The mean nearest-neighbour distance and work function shown for the following 8 films with (10-11) faces were obtained by calculation, with PBEsol as the method and GPAW 26.7.0 as the code.

| crystal | crystal structure | film | mean nearest-neighbour distance (Å) | work function (eV) |
|---|---|---|---|---|
| PtTe(10-11) | R-3m | 6.8 Å | 2.586 | 4.38 |
| Al(10-11) | R-3m | 5.8 Å | 2.623 | 4.35 |
| ScB2(10-11) | P6/mmm | 10.7 Å | 1.982 | 3.80 |
| Te(10-11) | P3_121 | 5.3 Å | 2.697 | 5.06 |
| MgAl2B6(10-11) | – | 12 Å, Mg at the surface | 1.897 | 3.99 |
| Li3Al2(10-11) | – | 11 Å, Li at the surface | 2.726 | 3.27 |
| Ta2NbC3(10-11) | P-62m | 5.0 Å | 2.032 | 4.84 |
| MnAl2B6(10-11) | – | 12 Å, Mn at the surface | 1.898 | 4.82 |

The largest mean nearest-neighbour distance in the table belongs to Li3Al2(10-11), at 2.726 Å, and the smallest to MgAl2B6(10-11), at 1.897 Å. In this table, the work function and the mean nearest-neighbour distance show no clear relation to each other.